Volume per atom, formation energy and density of states near the Fermi level across crystals that contain titanium

Calculated values of volume per atom, formation energy and density of states near the Fermi level for 12 crystals that contain titanium follow. All runs used OFR2 in VASP.

| crystal | structure | volume per atom (Å³) | formation energy (eV/atom) | DOS within 0.2 eV of the Fermi level (states/eV per atom) |
|---|---|---|---|---|
| Hf2TiNbN2 | Amm2 | 13.9 | -1.341 | 0.423 |
| KSrTi2O6 | P4/mmm | 11.9 | -2.860 | 0.450 |
| Hf2TiMoN2 | Amm2 | 13.5 | -1.211 | 0.512 |
| Ti2InN | P6_3/mmc | 14.1 | -1.232 | 0.531 |
| HfTi2VN4 | Pmm2 | 9.7 | -1.707 | 0.543 |
| TiTe | NiAs type | 20.8 | -0.675 | 0.704 |
| MgZr2Ti | P4/mmm | 21.1 | -0.005 | 0.922 |
| Ti3Au | Pm-3n | 16.2 | -0.382 | 0.926 |
| ScTi5 | P-62m | 18.0 | 0.031 | 0.951 |
| Zr2TiZn | P4/mmm | 19.1 | -0.116 | 1.162 |
| Ti2Ta | Cmcm | 17.3 | 0.090 | 1.258 |
| Ti2W | Cmcm | 16.3 | 0.121 | 1.269 |

As a rule, a higher formation energy goes with a higher density of states near the Fermi level in this table. Compare Hf2TiMoN2 and HfTi2VN4: the formation energy is -1.211 eV/atom against -1.707 eV/atom, the density of states near the Fermi level 0.512 states/eV per atom against 0.543 states/eV per atom, so Hf2TiMoN2 combines a higher formation energy with a density of states near the Fermi level that is lower. Averaged over the 4 crystals that contain nitrogen, the density of states near the Fermi level is 0.502 states/eV per atom. The remaining crystals average 0.955 states/eV per atom. The highest density of states near the Fermi level belongs to Ti2W, the lowest to Hf2TiNbN2.